## Computed band gap and effective hole mass for crystals of four elements

The table lists the band gap and effective hole mass of 8 crystals of four elements, calculated with r2SCAN+D4 in VASP 6.6.1. All calculations use structures relaxed beforehand with PBE+D3(BJ).

\begin{tabular}{lrrr}
\hline
crystal & structure & band gap (eV) & hole mass (mₑ) \\
\hline
Ga3InTeSe3 & P3m1 & 0.761 & 0.212 \\
BiSbTeSe2 & R3m & 0.569 & 0.128 \\
Ga3InSe3S & P3m1 & 1.111 & 0.301 \\
Li2Be2SeC & P4mm & 1.577 & 0.718 \\
GaInSeS & Pm & 1.122 & 0.313 \\
Li2Be2CS & P4mm & 1.929 & 0.783 \\
Al8Te3Se3S2 & P3m1 & 1.006 & 0.334 \\
ZnAl2SiO6 & P-3m1 & 1.124 & 1.397 \\
\hline
\end{tabular}

The band gap ranges from 0.569 eV for BiSbTeSe2 to 1.929 eV for Li2Be2CS. Ranking the crystals by effective hole mass and by band gap gives broadly similar orders, with a larger effective hole mass usually meaning a larger band gap.

The tendency does not hold between Al8Te3Se3S2 and Ga3InSe3S: the effective hole mass is 0.334 mₑ for Al8Te3Se3S2 and 0.301 mₑ for Ga3InSe3S, but the band gap is 1.006 eV for Al8Te3Se3S2 and 1.111 eV for Ga3InSe3S, so Al8Te3Se3S2 has the smaller band gap. The 3 crystals that contain tellurium have a mean band gap of 0.779 eV, the others a mean of 1.373 eV.

Calculations of this kind do not show whether all of these crystals can be made, and some of them exist only on paper.